Sheets that contain aluminium: mean nearest-neighbour distance and minimum direct gap

Below are the mean nearest-neighbour distance and minimum direct gap of 11 sheets that contain aluminium. All values come from LDA calculations run in GPAW.

| crystal | form | mean nearest-neighbour distance (Å) | minimum direct gap (eV) |
|---|---|---|---|
| AlCl3 | single layer | 2.301 | 5.47 |
| AlSb | single layer | 2.524 | 1.72 |
| Al4TeSeS2 | single layer | 2.361 | 1.30 |
| AlP | single layer | 2.250 | 2.59 |
| Al2SeS | 4 layers | 2.364 | 2.34 |
| AlAs | single layer | 2.329 | 2.30 |
| ScAlSe3 | single layer | 2.427 | 1.06 |
| AlSe | 4 layers | 2.432 | 2.25 |
| AlTe | single layer | 2.588 | 1.91 |
| AlN | single layer | 1.789 | 3.70 |
| Al4Te2SeS | single layer | 2.439 | 1.60 |

Looking across the table, minimum direct gap tends to fall as mean nearest-neighbour distance rises, although the trend is not strict. For AlTe and ScAlSe3, things go the other way: AlTe leads in mean nearest-neighbour distance with 2.588 Å against 2.427 Å, but its minimum direct gap is larger, at 1.91 eV compared with 1.06 eV. The mean nearest-neighbour distance of AlCl3 (2.301 Å) is close to that of AlAs (2.329 Å), but the minimum direct gap is not: 5.47 eV compared with 2.30 eV.